## Crystals that contain selenium and their effective electron mass and effective hole mass

For 15 crystals that contain selenium, the effective electron mass and effective hole mass were obtained from GLLB-SC calculations carried out with GPAW, and the results are collected in the following table. The underlying structures are those obtained from an earlier relaxation with PBE+D3(BJ). The column for mean atomic mass follows from the formula of each crystal and does not depend on the calculations.

| crystal | structure | electron mass (mₑ) | mean atomic mass (u) | hole mass (mₑ) |
|---|---|---|---|---|
| InSe | R3m | 0.10 | 96.9 | 0.2 |
| WSeS | P-3m1 | 0.51 | 98.3 | 0.8 |
| Zr3HfSe8 | P-3m1 | 0.49 | 90.3 | 0.4 |
| BiSeCl | Pnma | 0.39 | 107.8 | 1.3 |
| MoTeSe | Pmma | 0.67 | 100.8 | 1.6 |
| HfSnSe4 | C2/m | 0.63 | 102.2 | 0.4 |
| Mo4Se7S | P3m1 | 0.61 | 80.7 | 1.1 |
| Mo4Te2Se5S | P3m1 | 0.63 | 88.8 | 1.0 |
| W3Se2S4 | Cm | 0.54 | 93.1 | 0.7 |
| As2Se3 | C2/m | 0.22 | 77.4 | 0.3 |
| Bi2Sb2Te5Se | Pm | 0.12 | 137.8 | 0.1 |
| Sn3SeS5 | P3m1 | 0.40 | 66.2 | 0.6 |
| Bi4Sb4Te3Se3S6 | Pm | 0.23 | 106.8 | 0.6 |
| In2SeS | P-3m1 | 0.14 | 85.2 | 0.3 |
| WSeS | Cm | 0.52 | 98.3 | 0.8 |

The effective electron mass is largest for MoTeSe, with 0.67 mₑ, and smallest for InSe, with 0.10 mₑ. A larger effective hole mass is usually accompanied by a larger effective electron mass in this table. Not every pair follows the trend. BiSeCl, whose effective hole mass is larger than that of HfSnSe4 (1.3 mₑ versus 0.4 mₑ), has an effective electron mass of 0.39 mₑ, which is smaller than the 0.63 mₑ found for HfSnSe4. Such calculations leave open whether every crystal listed can be made. Some exist only on paper.